Calculated Fermi velocity and volume per atom of crystals that contain nickel

The table below holds 12 crystals that contain nickel. Its columns give the Fermi velocity and volume per atom. The values come from calculations with PBEsol in VASP 6.6.1.

```
crystal   structure  mean Fermi velocity (×10⁵ m/s)  volume per atom (Å³)
LiNiCu2      P4/mmm                             4.9                 11.05
Ni2PI          R-3m                             3.9                 15.58
NiSn2         P-3m1                             9.1                 19.82
Fe2NiRu        R-3m                             2.9                 11.59
NiSiN2         P3m1                             2.6                  9.73
InNi        WC type                             5.2                 15.80
Fe2NiCu        R-3m                             3.3                 11.02
NiAgPBr         R3m                             2.8                 17.75
CoNiSn2        Pmm2                             3.1                 15.97
MnInNiRh       Pmmm                             4.4                 14.23
Ni2PBr         P3m1                             2.6                 17.11
NiRu3          Immm                             3.5                 12.80
```

In this table, knowing the volume per atom of a crystal tells us little about its Fermi velocity.